Calculated transverse speed of sound, bulk modulus and shear modulus of crystals of space group I-4

The following table reports calculated transverse speed of sound, bulk modulus and shear modulus for 14 crystals of space group I-4. The calculations were made with PET-OMat-S+D3(BJ), and UPET was used throughout.

```
crystal	transverse speed of sound (km/s)	bulk modulus (GPa)	shear modulus (GPa)
YAlGa2N4	3.4	158	59.73
Al4SeC2S	4.5	112	66.55
Ga4SeC2S	3.5	102	64.36
LiAgB2S4	2.9	88	31.28
Ga5AsP4	3.3	78	48.08
ScZnCdCuS4	2.0	73	16.25
MgCdGe2P4	3.0	71	34.19
Ga4InAs5	2.5	62	33.61
AlGaCu2Te4	2.0	56	23.47
Ga5Sb4As	2.4	53	31.04
AlGaCuAgTe4	1.8	52	17.55
ZnAlInSe4	2.1	39	22.17
LiGeBSe4	1.9	36	16.37
YPS4	2.3	29	16.65
```

The transverse speed of sound generally increases with the shear modulus. Where the shear modulus is higher, the transverse speed of sound is for the most part higher too. The tendency does not hold for AlGaCu2Te4 and YPS4. With a shear modulus of 23.47 GPa, AlGaCu2Te4 lies above YPS4 at 16.65 GPa, yet the transverse speed of sound of AlGaCu2Te4 is lower, with 2.0 km/s against 2.3 km/s. AlGaCuAgTe4 and ScZnCdCuS4 also run counter to the general trend: with 17.55 GPa against 16.25 GPa, AlGaCuAgTe4 has the higher shear modulus, while its transverse speed of sound (1.8 km/s) is lower than that of ScZnCdCuS4 (2.0 km/s). Of the crystals listed, 3 contain copper. Their mean shear modulus is 19.09 GPa, compared with 38.55 GPa for the others.